Each row of the table is one of 10 crystals of space group P3m1 that contain oxygen. The columns give the effective hole mass, band gap and formation energy. These are results of PBE calculations in Quantum ESPRESSO 7.5.

```
crystal	hole mass (mₑ)	band gap (eV)	formation energy (eV/atom)
Li4S3O	1.20	0.54	-1.01
MgZn4CdO6	0.64	0.39	-1.52
MgZn5O6	0.61	1.00	-1.62
BaSrSnPbO6	2.48	1.66	-1.75
LiYSeO	0.61	1.50	-2.16
YScBi2O6	0.57	1.96	-2.23
Ba2SrZrSn2O9	1.17	2.48	-2.51
YAlO3	1.39	2.64	-2.98
LaScO3	1.92	3.49	-3.31
LuScO3	0.82	3.68	-3.51
```

- The formation energy ranges from -3.51 eV/atom for LuScO3 to -1.01 eV/atom for Li4S3O.
- The band gap and the formation energy tend to move in opposite directions. There may be exceptions.
- Not every pair follows the trend. For Li4S3O, the band gap is 0.54 eV and the formation energy is -1.01 eV/atom. For MgZn4CdO6, they are 0.39 eV and -1.52 eV/atom. So Li4S3O has the larger band gap but the higher formation energy.
- Split the table into two groups. The 3 crystals that contain scandium have a mean formation energy of -3.02 eV/atom. The rest have a mean of -1.94 eV/atom.